This table covers 9 films with (0001) faces that contain nitrogen. The surface energy and mean nearest-neighbour distance shown for each were computed with PET-OMat-S, and the runs were done in UPET.

| crystal | crystal structure | film | surface energy (J/m²) | mean nearest-neighbour distance (Å) |
|---|---|---|---|---|
| Si3N4(0001) | P6_3/m | 7.2 Å | 2.72 | 1.686 |
| Ti3N2(0001) | R-3c | 9.5 Å | 2.61 | 2.016 |
| Zr3N2(0001) | R-3c | 5.2 Å | 2.15 | 2.102 |
| Ge3N4(0001) | P6_3/m | 7.8 Å | 1.95 | 1.810 |
| Sn3N4(0001) | P6_3/m | 8.7 Å | 1.52 | 2.029 |
| AlN(0001) | P6_3/mmc | 18.8 Å | 0.75 | 1.913 |
| Sr3CrN3(0001) | P6_3/m | 7.8 Å | 0.47 | 2.118 |
| Sr3AlN3(0001) | P6_3/m | 5.3 Å | 0.47 | 2.173 |
| Sr3GaN3(0001) | P6_3/m | 5.4 Å | 0.46 | 2.214 |

The surface energy is highest for Si3N4(0001), with 2.72 J/m², and lowest for Sr3GaN3(0001), with 0.46 J/m². As a rule, the surface energy is lower where the mean nearest-neighbour distance is larger, with some exceptions.

Compare Zr3N2(0001) and AlN(0001). The mean nearest-neighbour distance is larger for Zr3N2(0001) (2.102 Å against 1.913 Å), but the surface energy of Zr3N2(0001) is higher (2.15 J/m² against 0.75 J/m²), contrary to the trend. The mean nearest-neighbour distance of Ti3N2(0001) (2.016 Å) is close to that of Sn3N4(0001) (2.029 Å), yet their surface energy differs clearly, at 2.61 J/m² and 1.52 J/m².